**Density, shear modulus, Debye temperature and Poisson's ratio for crystals of space group P3m1**

The table lists density, shear modulus, Debye temperature and Poisson's ratio for 12 crystals of space group P3m1, calculated with PET-OMat-S in UPET 0.3.1.

```
crystal,density (g/cm³),shear modulus (GPa),elastic Debye temperature (K),Poisson's ratio
Ta3Nb5N8,10.52,215.3,670,0.230
Cr3Al2WC2,7.35,110.4,562,0.241
SiSn2,4.77,26.6,249,0.248
Al3Bi2As,5.29,26.1,236,0.256
Ga8P3N5,5.04,63.5,478,0.257
CoRh,10.57,110.7,459,0.272
TiCo8Mo3,9.26,98.7,472,0.277
Al4In4Sb5As3,4.74,22.5,231,0.290
AlCoNi,6.79,71.2,473,0.295
In6Sb3As2P,5.26,19.9,203,0.296
Al3CoNiAg,6.35,48.9,391,0.336
HgCdSe2,6.43,14.8,163,0.343
```

The shear modulus and the density tend to rise together: a higher shear modulus mostly comes with a higher density. Compare SiSn2 and HgCdSe2: the shear modulus is higher for SiSn2 (26.6 GPa, against 14.8 GPa), but the density is lower (4.77 g/cm³, against 6.43 g/cm³). Averaged over the 3 crystals that contain arsenic, the density is 5.10 g/cm³. The remaining crystals average 7.45 g/cm³.